### Table of change in volume per atom and distance to the site's neighbours: germanium-doped crystals

This table holds calculated change in volume per atom and distance to the site's neighbours for 12 germanium-doped crystals. The calculations were done in VASP at the PBE level.

| crystal | crystal structure | defect | change in volume (%) | mean distance to neighbours (Å) |
|---|---|---|---|---|
| NaMgBO3 | C2/c | Ge-doped, cell of 36 atoms | 5.3 | 1.770 |
| ScBSe3 | I-4m2 | Ge-doped, −1.5% biaxial strain in the (001) plane, cell of 25 atoms | 2.4 | 2.485 |
| BP | I-4m2 | Ge-doped, +1.5% biaxial strain in the (001) plane, cell of 32 atoms | 1.4 | 2.245 |
| AlGaO3 | R3 | Ge-doped, cell of 40 atoms | 1.3 | 2.091 |
| GaInCu2Se4 | I-4 | Ge-doped, cell of 32 atoms | 0.9 | 2.591 |
| Ir2Si3 | P-3m1 | Ge-doped, cell of 30 atoms | 0.8 | 2.575 |
| W3MoSi8 | Pmmm | Ge-doped, cell of 24 atoms | 0.8 | 2.662 |
| GaIn2As3 | P3m1 | Ge-doped, cell of 36 atoms | 0.6 | 2.599 |
| LaIr2As2 | P4/nmm | Ge-doped, cell of 30 atoms | 0.1 | 2.561 |
| Al2BAs3 | P3m1 | Ge-doped, cell of 24 atoms | -0.2 | 2.054 |
| Au5Sn | R32 | Ge-doped, cell of 24 atoms | -1.1 | 2.947 |
| Ag3AsO4 | P-43n | Ge-doped, cell of 32 atoms | -1.4 | 1.794 |

We see no clear connection between the distance to the site's neighbours and the change in volume per atom of these crystals. Averaged over the 4 crystals that contain boron, the change in volume per atom is 2.2 %. The remaining crystals give a mean of 0.2 %. The change in volume per atom ranges from -1.4 % for Ge-doped Ag3AsO4 to 5.3 % for Ge-doped NaMgBO3.